**Volume per atom, formation energy and density of crystals that contain carbon, calculated values**

This brief covers 7 crystals that contain carbon. Their volume per atom, formation energy and density, as listed in the table, were calculated with rev-vdW-DF2 in VASP. Mean atomic mass is included as a quantity fixed by the formula, independent of the calculations.

| crystal | volume per atom (Å³) | formation energy (eV/atom) | density (g/cm³) | mean atomic mass (u) |
|---|---|---|---|---|
| GePbC2 (P-6m2) | 18.1 | 1.62 | 6.99 | 76.0 |
| ScZnTlC2 (P-4m2) | 16.9 | 0.68 | 6.65 | 67.7 |
| Si3Ge2PbC2 (R3m) | 16.6 | 0.21 | 5.75 | 57.6 |
| ZrSi4Ge2C3 (R3m) | 14.4 | 0.04 | 4.45 | 38.5 |
| PbC11 (P-6m2) | 11.6 | 2.32 | 4.05 | 28.3 |
| GeC11 (P-6m2) | 10.4 | 0.94 | 2.74 | 17.1 |
| CO2 (Cmce) | 14.3 | -1.38 | 1.70 | 14.7 |

As a rule, though not without exception, the crystals with a larger volume per atom also show a higher mean atomic mass. The tendency does not hold for CO2 compared with PbC11. Although the volume per atom of CO2 is larger, 14.3 Å³ as opposed to 11.6 Å³, its mean atomic mass of 14.7 u is lower than the 28.3 u of PbC11.